Table of lattice parameter a and Fermi velocity for crystals of space group P-6m2

I calculated lattice parameter a and Fermi velocity for 8 crystals of space group P-6m2 with r2SCAN+rVV10, using VASP. The results are collected in the table below.

| crystal | a (Å) | mean Fermi velocity (×10⁵ m/s) |
|---|---|---|
| AlBSb2 | 4.14 | 3.1 |
| NiPtRu2 | 2.70 | 3.2 |
| ZnGeN2 | 3.23 | 3.5 |
| NiIrRu2 | 2.68 | 4.2 |
| HfSiC2 | 3.48 | 5.1 |
| TaInSe2 | 3.42 | 5.1 |
| Au3Pd | 2.84 | 8.6 |
| Ag3Pd | 2.84 | 9.3 |

The largest value of Fermi velocity in this set, 9.3 ×10⁵ m/s, is that of Ag3Pd. The smallest, 3.1 ×10⁵ m/s, is that of AlBSb2. Comparing the lattice parameter a with the Fermi velocity, I find no consistent pattern.